This table covers 11 crystals that contain tellurium. Its columns give the band gap and volume per atom. The numbers come from mBEEF calculations run in VASP 6.6.1. One column is different from the others. The mean atomic mass comes from the formula, not from the calculations.

```
crystal             band gap (eV)  mean atomic mass (u)  volume per atom (Å³)
Al2TeC (P-4m2)              0.000                  48.4                  18.6
Mg4TeSe3 (Pm-3m)            1.895                  57.7                  21.8
Ga2TeS2 (I4_1md)            2.624                  66.2                  27.0
MgTe (R3m)                  3.433                  76.0                  33.7
Sc2GeTe2Se2 (R-3m)          0.000                  82.2                  31.3
ZnAl2Te4 (P-42m)            2.118                  90.0                  31.1
BaNa2SiTe4 (I-42m)          1.779                  90.2                  36.0
Al2CdTe4 (P-42m)            1.912                  96.7                  33.4
Al2HgTe4 (P-42m)            1.036                 109.3                  33.0
Cs8TeSeS2 (C2/m)            2.320                 111.2                  51.4
CdTe (R3m)                  1.141                 120.0                  35.4
```

Which crystal has the largest volume per atom? The answer is Cs8TeSeS2, with 51.4 Å³. The smallest volume per atom is found for Al2TeC, with 18.6 Å³. A pattern appears when we sort by volume per atom. As the volume per atom becomes larger, the mean atomic mass mostly becomes higher. Some crystals may break the pattern.

The trend has exceptions, and MgTe and ZnAl2Te4 are one example. MgTe has a larger volume per atom than ZnAl2Te4 (33.7 Å³ versus 31.1 Å³). Still, the mean atomic mass of MgTe is lower (76.0 u versus 90.0 u). Compare BaNa2SiTe4 and CdTe. Their volume per atom is almost the same, 36.0 Å³ and 35.4 Å³. Their mean atomic mass is clearly different, 90.2 u and 120.0 u.